This table gives the minimum direct gaps for 20 crystals of three elements. The values come from calculations with PBE+D4, done in VASP. The structures used here come from an earlier relaxation with PBE. Unlike the other columns, the mean atomic mass comes from the formula alone.

```
crystal   structure  mean atomic mass (u)  minimum direct gap (eV)
ZnCd4Te5       Imm2                115.30                    0.624
MgCdSe2        P3m1                 73.66                    1.310
Zn3Se2S        P3m1                 64.36                    1.266
SrClF        P4/nmm                 47.36                    5.949
AlBAs2          R3m                 46.91                    0.458
Al5As3P2        R3m                 42.16                    2.023
LaBO3        P2_1/m                 39.54                    4.251
InHO2        Pmn2_1                 36.96                    1.745
AlSbO4       P3_121                 35.46                    2.682
Na3AsS4     P-42_1c                 34.02                    1.514
Al2GaN3      P6_3mc                 27.62                    3.019
Mg4As2O9      P-3c1                 26.07                    3.136
AlBP2           R3m                 24.93                    1.430
AlPO4          P2_1                 20.33                    5.469
MgSiO3         C2/m                 20.08                    4.731
Na2LiF3       P-3m1                 18.32                    6.516
AsH4F        P6_3mc                 16.33                    4.936
KH3F4          R-3c                 14.76                    7.291
CaMgH4       P2_1/m                 11.40                    3.145
H4NF         P6_3mc                  6.17                    6.189
```

The minimum direct gap of KH3F4 is 7.291 eV, the largest in the table. The minimum direct gap of AlBAs2 is 0.458 eV, the smallest. The mean atomic mass and the minimum direct gap tend to move in opposite directions. Where the mean atomic mass is higher, the minimum direct gap is mostly smaller.

SrClF does not fit the pattern when set beside AlBP2. Its mean atomic mass is higher (47.36 u against 24.93 u). Its minimum direct gap is larger (5.949 eV against 1.430 eV). The mean minimum direct gap is 6.176 eV for the 5 crystals that contain fluorine. It is 2.454 eV for the remaining crystals. The mean atomic mass is almost equal for SrClF (47.36 u) and AlBAs2 (46.91 u). The minimum direct gap, however, is 5.949 eV for SrClF and 0.458 eV for AlBAs2.